Calculation setup: r2SCAN, code unnamed. The table gives minimum direct gap, maximum zone-centre phonon frequency without LO shift and volume per atom for 12 crystals of space group I-42m. Mean atomic mass comes from the formula alone, not from the calculations.

```
crystal,mean atomic mass (u),minimum direct gap (eV),"max. phonon at Γ, no LO shift (cm⁻¹)",volume per atom (Å³)
YScAl2O6,28.4,3.5,825.9,9.68
ZnGa2SiN4,36.1,3.0,813.4,10.78
Be2AlCuS4,29.6,2.7,565.5,16.35
Li2CdGeSe4,64.4,1.9,356.5,24.53
Zn2AlAgTe4,97.0,1.6,311.2,29.63
TiCdCu2S4,52.0,1.0,411.4,20.08
GaCd2AgSe4,89.8,0.9,236.0,26.84
InCd2AgSe4,95.4,0.7,204.1,28.47
MgCu2SnS4,49.8,0.6,367.3,20.61
Zr2HfTiSe8,86.7,0.6,293.6,23.80
TiCu2HgTe4,110.7,0.3,281.6,28.94
TlCd2AgSe4,106.6,0.2,186.1,29.06
```

Maximum zone-centre phonon frequency without LO shift ranges from 186.1 cm⁻¹ for TlCd2AgSe4 to 825.9 cm⁻¹ for YScAl2O6. Crystals with a higher mean atomic mass tend to have a lower maximum zone-centre phonon frequency without LO shift, though not without exceptions. The tendency breaks for Zn2AlAgTe4 and GaCd2AgSe4. Although the mean atomic mass of Zn2AlAgTe4 (97.0 u) is higher than that of GaCd2AgSe4 (89.8 u), the maximum zone-centre phonon frequency without LO shift of Zn2AlAgTe4 (311.2 cm⁻¹) is higher than that of GaCd2AgSe4 (236.0 cm⁻¹). The 5 crystals that contain selenium have a mean maximum zone-centre phonon frequency without LO shift of 255.3 cm⁻¹, the rest a mean of 510.9 cm⁻¹.